## Computed formation energy and mean nearest-neighbour distance of crystals of two elements

Calculated formation energy and mean nearest-neighbour distance for 11 crystals of two elements are given in the table. The calculations used SevenNet-0 as implemented in SevenNet 0.13.0. The mean atomic mass is not a result of the calculations. It follows directly from the formula.

<table>
<tr><th>crystal</th><th>mean atomic mass (u)</th><th>formation energy (eV/atom)</th><th>mean nearest-neighbour distance (Å)</th></tr>
<tr><td>HfTe2 (CdI2 type)</td><td>144.56</td><td>-0.8420</td><td>2.90</td></tr>
<tr><td>MgTe2 (Pa-3)</td><td>93.17</td><td>-0.5562</td><td>2.84</td></tr>
<tr><td>Mg2Au3 (P-3m1)</td><td>127.90</td><td>-0.4612</td><td>2.78</td></tr>
<tr><td>In3Pt2 (P-3m1)</td><td>146.92</td><td>-0.4887</td><td>2.77</td></tr>
<tr><td>TaRu3 (Cu3Au type)</td><td>121.04</td><td>-0.2027</td><td>2.76</td></tr>
<tr><td>FeMo3 (Fm-3m)</td><td>85.92</td><td>0.1387</td><td>2.69</td></tr>
<tr><td>Nb3Co8 (C2/m)</td><td>68.20</td><td>-0.1445</td><td>2.54</td></tr>
<tr><td>Al2Ru (P4/mmm)</td><td>51.68</td><td>-0.5681</td><td>2.53</td></tr>
<tr><td>VFe (CsCl type)</td><td>53.39</td><td>-0.1974</td><td>2.50</td></tr>
<tr><td>Al2Co (P-3m1)</td><td>37.63</td><td>-0.2799</td><td>2.44</td></tr>
<tr><td>NiH (rock salt)</td><td>29.85</td><td>-0.0804</td><td>1.85</td></tr>
</table>

At the upper end of the mean nearest-neighbour distance values is HfTe2 with 2.90 Å. At the lower end is NiH with 1.85 Å. As a rule, though not without exceptions, a higher mean atomic mass goes together with a larger mean nearest-neighbour distance in this table. Compare In3Pt2 with MgTe2. The mean atomic mass is 146.92 u for In3Pt2 and 93.17 u for MgTe2, so it is higher for In3Pt2, yet the mean nearest-neighbour distance of In3Pt2, 2.77 Å, is smaller than the 2.84 Å of MgTe2.